The table lists the net spin moment per atom and density of 12 crystals that contain calcium, calculated with PBE in the unnamed plane-wave code.

\begin{tabular}{lrr}
\hline
crystal & net moment per atom (μB) & density (g/cm³) \\
\hline
CaCoPdSb2 (I-4m2) & 0.00 & 6.740 \\
Ca2TiRuO6 (P4/mmm) & 0.07 & 4.584 \\
Ba2Ca2TiRuO8 (Amm2) & 0.14 & 5.259 \\
Ca2HfRuO6 (C2/m) & 0.20 & 6.089 \\
CaNi2Se4 (spinel) & 0.24 & 4.941 \\
CaFe2Se4 (spinel) & 0.29 & 4.990 \\
Ca4Mn2In2O11 (P4/mmm) & 0.32 & 4.677 \\
Ca4Sc2Mn2O11 (P4/mmm) & 0.32 & 3.841 \\
Ca4Mn2Ga2O11 (P4/mmm) & 0.32 & 4.433 \\
Ca4Mn2Al2O11 (P4/mmm) & 0.32 & 3.952 \\
CaMnF4 (I4/mcm) & 0.83 & 3.526 \\
CaMn5S6 (C2/m) & 1.99 & 3.873 \\
\hline
\end{tabular}

The net spin moment per atom ranged from 0.00 μB for CaCoPdSb2 to 1.99 μB for CaMn5S6. Crystals with a higher density mostly had a smaller net spin moment per atom. A counterexample was CaFe2Se4 compared with Ca2TiRuO6. Its density of 4.990 g/cm³ exceeded the 4.584 g/cm³ of Ca2TiRuO6, but its net spin moment per atom of 0.29 μB was larger than the 0.07 μB of Ca2TiRuO6. Averaged over the 6 crystals that contain manganese, the net spin moment per atom was 0.68 μB, compared with 0.16 μB for the others. With almost equal density (3.841 g/cm³ for Ca4Sc2Mn2O11, 3.873 g/cm³ for CaMn5S6), the two differed clearly in net spin moment per atom, at 0.32 μB and 1.99 μB.

Whether all of these crystals can be made was not settled by the calculations, and some are known only on paper.